This table presents the densities of states near the Fermi level of 12 crystals that contain gallium. The values were computed with LDA using CP2K 2026.2. Before the calculations, the structures were relaxed with r2SCAN. The mean atomic mass is obtained from the formula, not from the computational results.

| crystal | structure | DOS within 0.2 eV of the Fermi level (states/eV per atom) | mean atomic mass (u) |
|---|---|---|---|
| GaIn3Te3Se | Cm | 0.418 | 109.5 |
| GaBSbAs | Pmm2 | 0.044 | 69.3 |
| GaMo2C | P6_3/mmc | 0.570 | 68.4 |
| GaInAsN | P3m1 | 0.277 | 68.4 |
| Ga2In2AsN3 | P3m1 | 0.090 | 60.8 |
| MgGa3Ni4 | R-3m | 0.437 | 58.5 |
| MgSc2Ga2 | P4/mbm | 0.706 | 50.7 |
| GaInCuO4 | R3m | 0.268 | 44.6 |
| ScGa2InN4 | Cmmm | 0.104 | 44.4 |
| Ti2GaC | P6_3/mmc | 0.350 | 44.4 |
| CaGaN | P4/nmm | 0.142 | 41.3 |
| CaGaC | P4/nmm | 0.783 | 40.6 |

The extremes of the density of states near the Fermi level in this set are CaGaC, at 0.783 states/eV per atom, and GaBSbAs, at 0.044 states/eV per atom, the former being the highest and the latter the lowest. The mean atomic mass and the density of states near the Fermi level show no evident connection across these crystals.